**Computed values for crystals of space group P4/mmm that contain bromine: volume per atom, band gap, maximum atomic spin moment and density**

Here we turn to 6 crystals of space group P4/mmm that contain bromine, whose volume per atom, band gap, maximum atomic spin moment and density were calculated with PBEsol. All calculations were made in the unnamed code, and the table below sets out the results.

```
crystal    volume per atom (Å³)  band gap (eV)  max. spin moment of an atom (μB)  density (g/cm³)
CaMnPBr                  22.108          0.000                              4.23              3.9
NaFeBr4                  33.236          0.236                              3.48              3.3
RbFeBr4                  34.021          0.262                              3.50              3.7
PrBi2BrO4                17.437          0.000                              1.76              8.4
CsFeBr4                  34.455          0.275                              3.51              4.1
KFeBr4                   33.745          0.251                              3.50              3.4
```

On the whole, the band gap is larger where the volume per atom is larger. This is a tendency, not a strict law. The largest volume per atom in the table belongs to CsFeBr4 (34.455 Å³), the smallest to PrBi2BrO4 (17.437 Å³).